# Calculated values of surface energy, mean nearest-neighbour distance, minimum direct gap and ionisation energy across films with (11-20) faces

What follows is a table of surface energy, mean nearest-neighbour distance, minimum direct gap and ionisation energy for 9 films with (11-20) faces, computed with VASP at the PBEsol level.

```
crystal          crystal structure   film  surface energy (J/m²)  mean nearest-neighbour distance (Å)  minimum direct gap (eV)  ionisation energy (eV)
GaAlN2(11-20)                  R3m  7.8 Å                  2.194                                1.858                    1.901                     5.7
ZrSiC2(11-20)                  R3m  9.9 Å                  1.327                                1.933                    0.877                     3.7
LuCuS2(11-20)                 P3m1  3.8 Å                  0.658                                2.295                    1.995                     5.2
GaInP2(11-20)                 P3m1  8.0 Å                  0.611                                2.377                    1.778                     5.4
ZnSe(11-20)               wurtzite  7.9 Å                  0.359                                2.389                    2.157                     5.9
MgSe(11-20)               wurtzite  4.2 Å                  0.426                                2.504                    3.215                     6.4
AlInSbAs(11-20)                R3m  8.6 Å                  0.434                                2.570                    1.044                     4.9
NaYbS2(11-20)                 R-3m  7.7 Å                  0.891                                2.610                    2.527                     5.1
SnPbTeSe(11-20)                R3m  8.7 Å                  0.324                                2.843                    0.784                     4.6
```

Across the table, crystals with a larger mean nearest-neighbour distance tend to have a lower surface energy, although the trend is not strict. An example that runs the other way is NaYbS2(11-20), whose mean nearest-neighbour distance of 2.610 Å is larger than the 2.389 Å of ZnSe(11-20), while its surface energy, 0.891 J/m², is higher than the 0.359 J/m² found for ZnSe(11-20).